The values below are calculated, not measured. They give the electron affinity, ionisation energy and minimum direct gap of 18 films that contain tellurium, from PBE runs in SIESTA. The crystal structures were relaxed beforehand with PBEsol.

| crystal | crystal structure | film | electron affinity (eV) | ionisation energy (eV) | minimum direct gap (eV) |
|---|---|---|---|---|---|
| Cd2Pb3Te4Se(11-20) | R-3m | 6.6 Å | 4.2 | 4.4 | 0.293 |
| NbBiTe4(100) | Pmn2_1 | 5.7 Å | 4.3 | 4.7 | 0.458 |
| HfGeTe4(110) | Cmc2_1 | 11.5 Å | 4.1 | 4.7 | 0.633 |
| HgTe(10-10) | wurtzite | 12.0 Å | 4.2 | 4.9 | 0.701 |
| Pb2TeSe(010) | Pmc2_1 | 15.0 Å | 3.2 | 3.5 | 0.753 |
| Lu2Tl5Bi3Te10(11-20) | – | 11 Å, Lu at the surface | 3.9 | 4.3 | 0.785 |
| BaHfTe3(100) | Pnma | 8.0 Å | 4.4 | 5.4 | 0.924 |
| MgHg2Te2S(100) | Imm2 | 6.7 Å | 3.9 | 4.9 | 0.938 |
| MgHg4Te5(100) | I-4m2 | 9.2 Å | 3.9 | 5.1 | 1.140 |
| MgZnHgTe3(100) | Imm2 | 6.7 Å | 3.4 | 5.0 | 1.585 |
| Cd5TeSe2S2(100) | I-4m2 | 4.3 Å | 3.5 | 5.4 | 1.855 |
| SrTe(110) | rock salt | 9.4 Å | 1.8 | 3.9 | 2.152 |
| MgHgTeSe(11-20) | R3m | 4.4 Å | 3.4 | 5.6 | 2.186 |
| Zn2TeS(11-20) | R3m | 8.1 Å | 3.3 | 5.5 | 2.204 |
| MgZnTe2(11-20) | R3m | 6.6 Å | 3.2 | 5.3 | 2.253 |
| ZnCdTe2(11-20) | R3m | 4.4 Å | 2.8 | 5.3 | 2.527 |
| MgTe(10-10) | wurtzite | 11.9 Å | 3.2 | 5.8 | 2.664 |
| BaTe(110) | rock salt | 4.9 Å | 1.1 | 4.1 | 3.094 |

BaTe(110) has the largest minimum direct gap in the table, 3.094 eV. Cd2Pb3Te4Se(11-20) has the smallest, 0.293 eV. Crystals with a larger electron affinity mostly have a smaller minimum direct gap. There are exceptions. Pb2TeSe(010) and Cd5TeSe2S2(100) are a counterexample. With 3.5 eV against 3.2 eV, Cd5TeSe2S2(100) has the larger electron affinity. But its minimum direct gap is larger: 1.855 eV, against 0.753 eV for Pb2TeSe(010). Group the crystals that contain zinc. There are 4 of them, with a mean minimum direct gap of 2.142 eV. The others average 1.327 eV.